# Results on volume per atom, density and band gap for crystals of two elements

For 7 crystals of two elements, the volume per atom, density and band gap have been calculated with r2SCAN+SOC, using the unnamed code. The results are collected in the table below.

```
crystal            volume per atom (Å³)  density (g/cm³)  band gap (eV)
W2B (I4/mcm)                      12.26            17.09            0.0
TaN (P-62m)                       11.34            14.27            0.0
InP (wurtzite)                    25.73             4.71            1.1
GaSe (R3m)                        26.84             4.60            1.8
ZrO2 (C2/m)                       14.86             4.59            5.0
GaP (zinc blende)                 20.24             4.13            1.9
ZrS2 (CdI2 type)                  23.76             3.62            1.4
```

Where the band gap is larger, the density is usually lower. This does not hold for ZrO2 and ZrS2. The band gap is 5.0 eV for ZrO2 and 1.4 eV for ZrS2, while the density is 4.59 g/cm³ and 3.62 g/cm³, so the density of ZrO2 is higher.